Crystals of space group P6_3/mmc compared by density, volume per atom and formation energy

We calculate the density, volume per atom and formation energy of 9 crystals of space group P6_3/mmc with PET-MAD-S 1.6 in UPET 0.3.1 and collect the values in the table below. The formula alone fixes the mean atomic mass, so it is not a calculated result.

```
crystal   density (g/cm³)  volume per atom (Å³)  mean atomic mass (u)  formation energy (eV/atom)
Li2MgCd             2.971                 21.04                  37.6                     −0.1000
Mg2Cu3Si            5.295                 13.97                  44.6                     −0.2461
Mg3Ag               3.768                 19.92                  45.2                     −0.1023
Ti3Ga               5.451                 16.25                  53.3                     −0.3747
CaCuAs              4.972                 19.88                  59.5                     −0.9607
Ta3Al3C5            9.244                 11.17                  62.2                     −0.4404
Ta2V3Si            10.236                 14.68                  90.5                     −0.3696
In3Cu               7.525                 22.51                 102.0                      0.1555
NaAu2              11.317                 20.39                 139.0                     −0.3526
```

In3Cu has the largest volume per atom in the table, 22.51 Å³, and Ta3Al3C5 the smallest, 11.17 Å³. Crystals with a larger volume per atom mostly have a higher formation energy as well. Compare CaCuAs with Mg2Cu3Si: CaCuAs has the larger volume per atom (19.88 Å³ versus 13.97 Å³) but the lower formation energy (−0.9607 eV/atom versus −0.2461 eV/atom). Mg3Ag and CaCuAs match closely in volume per atom, 19.92 Å³ against 19.88 Å³, but not in formation energy, −0.1023 eV/atom against −0.9607 eV/atom.